Using SIESTA 5.4.2 at the PBEsol+D3(BJ) level, we obtain the effective hole mass and density for 8 crystals that contain selenium. The table below summarizes them. The column of mean atomic masses follows from the formulas and owes nothing to the calculations.

| crystal | hole mass (mₑ) | density (g/cm³) | mean atomic mass (u) |
|---|---|---|---|
| MgBeSe2 (P6_3mc) | 0.527 | 3.82 | 47.8 |
| Zn4TeSeS2 (P-42m) | 0.269 | 5.02 | 66.5 |
| In2SeS (R3m) | 0.146 | 5.30 | 85.2 |
| Zn4Te2SeS (P-42m) | 0.222 | 5.39 | 78.5 |
| Cd4TeSeS2 (Cm) | 0.241 | 5.48 | 90.0 |
| Cd4Te2SeS (Cm) | 0.209 | 5.72 | 102.0 |
| In4Se3S (P3m1) | 0.134 | 5.58 | 91.0 |
| MgCd3Se2S2 (R3m) | 0.307 | 4.76 | 72.9 |

The effective hole mass and the mean atomic mass largely run against each other: where the effective hole mass is larger, the mean atomic mass is usually lower. Cd4TeSeS2 and In2SeS depart from the trend. With an effective hole mass of 0.241 mₑ, Cd4TeSeS2 exceeds In2SeS (0.146 mₑ), yet the mean atomic mass of Cd4TeSeS2, 90.0 u, is higher than that of In2SeS, 85.2 u.